Calculated mean nearest-neighbour distance, lattice parameter c and band gap of crystals of space group P-3 that contain sulfur

For 6 crystals of space group P-3 that contain sulfur, the mean nearest-neighbour distance, lattice parameter c and band gap listed here were obtained from calculations with PBE, carried out in VASP 6.6.1.

| crystal | mean nearest-neighbour distance (Å) | c (Å) | band gap (eV) |
|---|---|---|---|
| Ag2SnAs2S6 | 2.37 | 7.40 | 0.0 |
| K2SnAs2S6 | 2.49 | 7.41 | 1.0 |
| TiTl2As2S6 | 2.47 | 7.42 | 0.9 |
| HfTl2As2S6 | 2.49 | 7.47 | 1.6 |
| Tl2SnAs2S6 | 2.48 | 7.50 | 1.0 |
| CaMg4PbS6O24 | 1.60 | 7.53 | 4.9 |

Crystals with a larger lattice parameter c tend, on the whole, to have a larger band gap as well. The tendency does not hold for TiTl2As2S6 and K2SnAs2S6. With a lattice parameter c of 7.42 Å, TiTl2As2S6 lies above K2SnAs2S6 at 7.41 Å, yet the band gap of TiTl2As2S6 is smaller, with 0.9 eV against 1.0 eV. The lattice parameter c ranges from 7.40 Å for Ag2SnAs2S6 to 7.53 Å for CaMg4PbS6O24.